We calculated the density of states near the Fermi level and Fermi velocity of 6 crystals with the half-Heusler structure with PBEsol, running the calculations in Quantum ESPRESSO 7.5. The table gathers the results. Before these calculations, the crystal structures had been relaxed with a different method, PBE. Note the difference in origin: the mean atomic mass follows from the formula, not from the calculations.

| crystal | mean atomic mass (u) | DOS within 0.2 eV of the Fermi level (states/eV per atom) | mean Fermi velocity (×10⁵ m/s) |
|---|---|---|---|
| VRuSi | 60 | 1.53 | 2.25 |
| VNiSi | 46 | 1.34 | 1.31 |
| VPtSi | 91 | 0.82 | 1.62 |
| MnAuSb | 125 | 0.46 | 4.61 |
| MnAuSn | 124 | 0.29 | 8.23 |
| MnAuSi | 93 | 0.21 | 9.41 |

Of all the crystals listed, MnAuSi has the highest Fermi velocity and VNiSi the lowest Fermi velocity, with 9.41 ×10⁵ m/s and 1.31 ×10⁵ m/s. There is a tendency here, though not a strict law. A higher Fermi velocity generally goes with a lower density of states near the Fermi level. The trend breaks for VRuSi and VNiSi: VRuSi has a higher Fermi velocity (2.25 ×10⁵ m/s, against 1.31 ×10⁵ m/s for VNiSi), but the density of states near the Fermi level of VRuSi is higher, at 1.53 states/eV per atom against 1.34 states/eV per atom.